Using VASP and the PBE+U method, we computed the band gap on the k-point mesh, volume per atom and formation energy for 9 crystals of four elements, and the table gathers them in one place. Zero stands for any gap under 0.1 eV.

```
crystal      structure  gap on the k-point mesh (eV)  volume per atom (Å³)  formation energy (eV/atom)
MnB2O4F           P3_2                          0.90                  10.7                       -2.57
Na2VMn2O7          P-1                          1.31                  12.2                       -2.11
Ni2HgP2O8         Fddd                          1.98                  12.4                       -1.91
CoAgRhF6        P4_2nm                          1.13                  13.8                       -1.85
EuCo4Rh4Ir4     I4/mmm                          0.00                  15.3                        0.13
Sr8VGe2O14          C2                          1.86                  15.5                       -2.95
CdCoAs2O7         C2/c                          1.74                  15.7                       -1.58
BaGdAuSi3         Fddd                          0.00                  23.2                       -0.60
Gd2Ho4AlNi2       Immm                          0.00                  24.8                       -0.31
```

The 5 crystals that contain oxygen have a mean band gap on the k-point mesh of 1.56 eV, while the rest average 0.28 eV. The band gap on the k-point mesh and the formation energy are broadly linked in an inverse way, in that crystals with a larger band gap on the k-point mesh mostly show a lower formation energy. Compare CdCoAs2O7 and MnB2O4F: the band gap on the k-point mesh is larger for CdCoAs2O7 (1.74 eV, against 0.90 eV), while the formation energy is higher (-1.58 eV/atom, against -2.57 eV/atom).